## Formation energy, bulk modulus and Poisson's ratio computed for crystals that contain tungsten

For 9 crystals that contain tungsten, the formation energy, bulk modulus and Poisson's ratio were calculated with MACE-MPA-0 in MACE and are given in the table.

```
crystal,formation energy (eV/atom),bulk modulus (GPa),Poisson's ratio
Hf2W (Fmmm),0.145,140.40,0.38
YTaW3Mo (R3m),0.102,206.89,0.36
TiW2 (CdI2 type),-0.080,252.96,0.33
TaCo6W (Fm-3m),-0.135,237.02,0.27
VW2Mo3C6 (P3m1),-0.139,409.68,0.30
PdPtW (Imm2),-0.260,296.27,0.31
TiRu2W (P4/mmm),-0.294,279.30,0.31
W3MoSi8 (Cmmm),-0.401,294.07,0.23
TiTaWN3 (P-62m),-0.899,281.59,0.38
```

Among the crystals listed, the bulk modulus is highest for VW2Mo3C6 at 409.68 GPa and lowest for Hf2W at 140.40 GPa. Where the bulk modulus is higher, the formation energy is usually lower. This does not hold for VW2Mo3C6 and TiTaWN3. The bulk modulus of VW2Mo3C6 is higher, 409.68 GPa against 281.59 GPa, while its formation energy is higher, -0.139 eV/atom against -0.899 eV/atom. For TiRu2W and TiTaWN3, the bulk modulus is almost the same (279.30 GPa, 281.59 GPa), whereas the formation energy is clearly different (-0.294 eV/atom, -0.899 eV/atom).